Calculated layer spacing, mean nearest-neighbour distance, band gap and energy above the bulk for sheets that contain aluminium

We calculated the layer spacing, mean nearest-neighbour distance, band gap and energy above the bulk of 11 sheets that contain aluminium with rev-vdW-DF2 in VASP, and the table collects the results.

```
crystal          form  layer spacing (Å)  mean nearest-neighbour distance (Å)  band gap (eV)  energy above the bulk (J/m²)
AlBCO        2 layers               5.63                                1.712          0.761                          0.43
AlGe2SbSe5   2 layers              15.95                                2.729          0.000                          0.41
AlCuPBr      2 layers               6.78                                2.368          0.000                          0.40
AlCuSe2      2 layers               6.50                                2.502          0.000                          0.34
Al2Ge2S5     2 layers              15.14                                2.516          0.000                          0.29
AlPN2        2 layers               6.63                                1.716          1.516                          0.28
AlInTeSe     3 layers               8.55                                2.668          0.490                          0.27
Al8Te2Se3S3  2 layers               8.26                                2.443          1.237                          0.26
AlIn2Se3     2 layers               8.33                                2.515          1.335                          0.26
Mg2Al2Se5    2 layers              16.04                                2.475          1.215                          0.25
ScAlCl6      2 layers               5.85                                2.359          3.753                          0.20
```

A larger band gap tends to go with a lower energy above the bulk in this table. For AlBCO and Al2Ge2S5, the band gap is 0.761 eV and 0.000 eV, and the energy above the bulk is 0.43 J/m² and 0.29 J/m². Here the crystal with the larger band gap has the higher energy above the bulk, against the tendency.